For 8 crystals with the spinel structure, the density and lattice parameter a were calculated with SevenNet at the SevenNet-0 level. The results are given in the table. The column for the mean atomic mass is given by the formula and does not depend on the calculations.

| crystal | density (g/cm³) | a (Å) | mean atomic mass (u) |
|---|---|---|---|
| MnAl2O4 | 4.0 | 8.306 | 25 |
| V2CoO4 | 4.8 | 8.554 | 32 |
| Cr2CuO4 | 5.1 | 8.447 | 33 |
| Sc2CdS4 | 3.5 | 10.831 | 47 |
| Y2CdS4 | 3.8 | 11.314 | 60 |
| ZnAl2Se4 | 4.7 | 10.705 | 62 |
| ZnCr2Se4 | 5.4 | 10.609 | 69 |
| La2CdS4 | 4.2 | 11.815 | 74 |

The mean atomic mass and the lattice parameter a are found to rise together in most cases. A departure from this tendency is seen for ZnCr2Se4 and Sc2CdS4. Although the mean atomic mass of ZnCr2Se4 (69 u) is higher than that of Sc2CdS4 (47 u), its lattice parameter a is smaller, at 10.609 Å against 10.831 Å.